### Calculated degree of spin polarisation near the Fermi level and maximum atomic spin moment of crystals that contain rhodium

For 10 crystals that contain rhodium, the degree of spin polarisation near the Fermi level and maximum atomic spin moment were calculated with PBEsol in FLEUR MaX-R8.1. The results follow. All structures had been relaxed with PBE before these calculations. The column of mean atomic mass derives from composition alone.

\begin{tabular}{lrrr}
\hline
crystal & degree of spin polarisation (\%) & mean atomic mass (u) & max. spin moment of an atom (μB) \\
\hline
Co2PtRh (R-3m) & 52.32 & 104 & 1.965 \\
CoRhRu2 (P-6m2) & 4.08 & 91 & 1.165 \\
Fe5Rh4Ir (P4/m) & 72.54 & 88 & 3.231 \\
CuRh (Pmma) & 8.91 & 83 & 0.608 \\
CoRh (P-3m1) & 20.79 & 81 & 1.815 \\
Fe5CuRh4 (P4/m) & 76.32 & 75 & 3.184 \\
NiCuRh (I4mm) & 35.87 & 75 & 0.644 \\
Co4AgRh (P-6) & 66.80 & 74 & 1.841 \\
Mn2Ni3Rh3 (P-4m2) & 38.25 & 74 & 3.045 \\
Co2Rh (CdI2 type) & 41.27 & 74 & 1.852 \\
\hline
\end{tabular}

Of all entries, Fe5Rh4Ir has the largest maximum atomic spin moment, at 3.231 μB. CuRh has the smallest, at 0.608 μB. Crystals with a higher degree of spin polarisation near the Fermi level tend to have a larger maximum atomic spin moment as well. An exception is Co4AgRh. With a higher degree of spin polarisation near the Fermi level than Mn2Ni3Rh3 (66.80 % and 38.25 %), it has the smaller maximum atomic spin moment (1.841 μB and 3.045 μB).